# Minimum direct gap and mean nearest-neighbour distance for a set of crystals of two elements

Listed here are minimum direct gap and mean nearest-neighbour distance for 16 crystals of two elements. They were obtained from calculations with VASP at the rev-vdW-DF2 level.

```
crystal              minimum direct gap (eV)  mean nearest-neighbour distance (Å)
FeO4 (C2/c)                             0.76                                 1.61
MoO3 (P2_1/m)                           2.64                                 1.77
SnO2 (rutile)                           0.77                                 2.08
MoS3 (Pnma)                             0.93                                 2.20
BeCl2 (CdI2 type)                       6.24                                 2.26
PBr3 (P6_3)                             2.89                                 2.27
FeSe2 (Pnnm)                            0.83                                 2.36
GeS (P3m1)                              1.42                                 2.45
BeSe (NiAs type)                        2.53                                 2.46
Li2S (antifluorite)                     4.25                                 2.47
MoBr6 (Im-3m)                           0.85                                 2.47
TlF (Pbcm)                              2.91                                 2.47
TeBr2 (rutile)                          0.64                                 2.81
GeI2 (CdI2 type)                        1.93                                 3.02
PbBr2 (P6_3mc)                          2.42                                 3.06
PbI2 (P3m1)                             2.13                                 3.25
```

In these data the mean nearest-neighbour distance is not a useful indicator of the minimum direct gap. BeCl2 has the largest minimum direct gap in this set (6.24 eV). The smallest value is that of TeBr2 (0.64 eV).